## A comparison of minimum optical phonon frequency and lattice parameter c among crystals of space group I-42m that contain oxygen

For each of 15 crystals of space group I-42m that contain oxygen, we calculated the minimum optical phonon frequency and lattice parameter c with r2SCAN, using the unnamed code.

\begin{tabular}{lrr}
\hline
crystal & min. optical phonon at Γ (cm⁻¹) & c (Å) \\
\hline
Ga4CN2O & 170.2 & 9.1982 \\
K3NbO8 & 43.9 & 7.7523 \\
YScAl2O6 & -238.7 & 7.3012 \\
Cs3NbO8 & 41.1 & 8.2801 \\
SrAl2SnO6 & -223.2 & 7.3868 \\
LuYAl2O6 & -190.6 & 7.3932 \\
Zr2TiSnO8 & 89.3 & 10.4445 \\
CaTi2PbO6 & -117.9 & 7.8695 \\
ZrHf3O8 & 54.8 & 10.4194 \\
ScAl2BiO6 & -225.0 & 7.4234 \\
Na3VO4 & 136.4 & 9.4691 \\
Al4CN2O & 316.0 & 8.9597 \\
Zr2HfSnO8 & 44.7 & 10.5145 \\
LaScAl2O6 & -210.1 & 7.4489 \\
BaCaTi2O6 & -138.4 & 7.8996 \\
\hline
\end{tabular}

On the whole, the higher the minimum optical phonon frequency, the larger the lattice parameter c. Compare Al4CN2O and Zr2HfSnO8. The minimum optical phonon frequency of Al4CN2O (316.0 cm⁻¹) is higher than that of Zr2HfSnO8 (44.7 cm⁻¹), but the lattice parameter c of Al4CN2O (8.9597 Å) is smaller than that of Zr2HfSnO8 (10.5145 Å). With almost equal minimum optical phonon frequency, 43.9 cm⁻¹ for K3NbO8 and 44.7 cm⁻¹ for Zr2HfSnO8, the two crystals still differ clearly in lattice parameter c: 7.7523 Å and 10.5145 Å.

In the phonon table, any negative frequency should be taken as an imaginary one. A structure with imaginary frequencies is not stable in the form that was computed. These results say nothing about whether each crystal can be made, and some of them exist only on paper.